Below are the lattice parameter a, bulk modulus, shear modulus and band gap of 6 crystals of space group P31m. All values come from calculations with r2SCAN+D3(BJ)-ATM in the unnamed plane-wave code.

\begin{tabular}{lrrrr}
\hline
crystal & a (Å) & bulk modulus (GPa) & shear modulus (GPa) & band gap (eV) \\
\hline
MgZn3Cd2O6 & 5.8015 & 129.85 & 31.20 & 1.1 \\
MgZn2Si3N6 & 5.2668 & 182.89 & 100.38 & 1.6 \\
Mg2Zn3CdO6 & 5.7267 & 135.22 & 39.31 & 1.8 \\
Al6As5P & 6.8722 & 80.17 & 44.86 & 2.1 \\
Mg3ZnCd2Se3S3 & 7.1227 & 58.77 & 19.13 & 2.2 \\
Mg3Zn2CdSe3S3 & 7.0293 & 61.44 & 21.24 & 2.4 \\
\hline
\end{tabular}

Of all entries, MgZn2Si3N6 shows the highest bulk modulus and Mg3ZnCd2Se3S3 the lowest, with 182.89 GPa and 58.77 GPa respectively. The order by lattice parameter a is the exact reverse of the order by bulk modulus, without exception.